For 11 crystals that contain oxygen I have computed the net spin moments per atom with PBEsol, using Quantum ESPRESSO. The results are collected in the table below. Unlike the other columns, the mean atomic mass requires no calculation of the kind described here, since it is fixed by the formula.

```
crystal	structure	net moment per atom (μB)	mean atomic mass (u)
AlFe2O4	spinel	1.3	29
Mn4S5O3	Pm	1.0	36
YFeO3	R-3c	0.6	39
Ti2MnSnO6	R3	0.5	37
La2FeSiO6	P4/mmm	0.3	46
V2CdSnO6	R3	0.2	43
Ba2LaIrO6	R-3	0.2	70
Ti2VWO8	Pm	0.2	38
Sr2NiWO6	P4/mcc	0.1	51
GaFe2O4	Imma	0.1	35
LiMnO2	Pmmn	0.0	23
```

Between mean atomic mass and net spin moment per atom the table shows no evident connection. The net spin moment per atom ranges from 0.0 μB for LiMnO2 to 1.3 μB for AlFe2O4.